Calculated formation energies of crystals that contain carbon

For 13 crystals that contain carbon, the formation energies have been calculated with PBE, using GPAW 26.7.0. The results are collected in the table below. The mean atomic mass listed in the table is not a result of the calculations but follows directly from the chemical formula. The present calculations do not address whether all of these crystals can be made. Certain of them exist only on paper.

```
crystal	formation energy (eV/atom)	mean atomic mass (u)
HfTaVC3 (P3m1)	-0.67	74.40
GeC (WC type)	1.53	42.32
Si3GeC2 (P3m1)	0.22	30.15
TaNbPC (P-6m2)	-0.14	79.21
Si3Ge4Sn2C (Cm)	0.26	62.42
TiNbSiC (R3m)	-0.61	45.22
TaSi8SnC10 (Pm)	0.01	32.22
Zr3Al3C5 (P6_3/mmc)	-0.62	37.70
Zr3TaC4 (Pm-3m)	-0.89	62.83
Sn3Pb2C5 (C2)	1.00	83.06
Na4Mg2CS2 (P4/mmm)	-0.17	24.08
HfSi5C6 (R3)	-0.14	32.58
LuGa2Ni2C (I4/mmm)	-0.18	73.97
```

- No clear relation between formation energy and mean atomic mass is apparent in this table.
- A distinction can be drawn between the 3 crystals that contain germanium, with a mean formation energy of 0.67 eV/atom, and the rest, with -0.24 eV/atom.
- Among all entries, the formation energy is highest for GeC, with 1.53 eV/atom, and lowest for Zr3TaC4, with -0.89 eV/atom.